### Band gaps for a set of crystals that contain gallium

Below are band gaps of 13 crystals that contain gallium. They come from HSE06 calculations run in VASP. These calculations start from structures already relaxed with PBEsol. The mean atomic mass comes directly from the formula, not from the calculations.

\begin{tabular}{lrrr}
\hline
crystal & structure & mean atomic mass (u) & band gap (eV) \\
\hline
LiGaO2 & Pna2\_1 & 27.17 & 5.04 \\
Ga2Si2O7 & C2/m & 27.96 & 5.60 \\
Sc3GaN4 & P4/mmm & 32.58 & 1.24 \\
ScGaAs2O8 & P-4 & 32.71 & 5.77 \\
AlGa2InO6 & Cm & 37.72 & 3.99 \\
GaCuO2 & R-3m & 41.32 & 2.43 \\
Y2GaInO6 & R3 & 45.83 & 4.54 \\
ZrGa5Co & P4/mmm & 71.25 & 0.00 \\
GaAs & rock salt & 72.32 & 0.00 \\
GaAs & NiAs type & 72.32 & 0.00 \\
GaCuTeS & R3m & 73.23 & 1.01 \\
Ga2AgAsSe2 & I-4m2 & 80.03 & 0.85 \\
GaAg2BTeSe3 & P1 & 82.60 & 1.79 \\
\hline
\end{tabular}

For the 6 crystals that contain oxygen, the mean band gap is 4.56 eV. For the rest it is 0.70 eV. The band gap and the mean atomic mass tend to move in opposite directions. GaAg2BTeSe3 and ZrGa5Co go against the tendency. The band gap is larger for GaAg2BTeSe3, at 1.79 eV against 0.00 eV. Its mean atomic mass is still higher, at 82.60 u against 71.25 u.